The table lists mean nearest-neighbour distance and density of states near the Fermi level for 8 crystals that contain nitrogen, calculated with PBEsol in Quantum ESPRESSO 7.5.

\begin{tabular}{lrrr}
\hline
crystal & structure & mean nearest-neighbour distance (Å) & DOS within 0.2 eV of the Fermi level (states/eV per atom) \\
\hline
GaB2SbN4 & Amm2 & 1.6963 & 0.11 \\
GaBSbN & P3m1 & 1.8555 & 0.14 \\
GeSnN2 & I-42d & 2.0393 & 0.03 \\
Ti2VC2N & I4mm & 2.0847 & 0.42 \\
HfNb2VN4 & P-6m2 & 2.1531 & 0.25 \\
Hf2TiN2O & I4/mmm & 2.1739 & 0.46 \\
TaNb2CN2 & P-3m1 & 2.1787 & 0.42 \\
Zr2Hf2VN5 & R-3m & 2.2035 & 0.40 \\
\hline
\end{tabular}

As a rule, the entries with larger mean nearest-neighbour distances also show higher densities of states near the Fermi level. Compare Zr2Hf2VN5 with Hf2TiN2O: mean nearest-neighbour distance 2.2035 Å and 2.1739 Å, density of states near the Fermi level 0.40 states/eV per atom and 0.46 states/eV per atom. Here the larger mean nearest-neighbour distance comes with the lower density of states near the Fermi level. Of all entries, Zr2Hf2VN5 reaches the largest mean nearest-neighbour distance (2.2035 Å), while GaB2SbN4 has the smallest (1.6963 Å).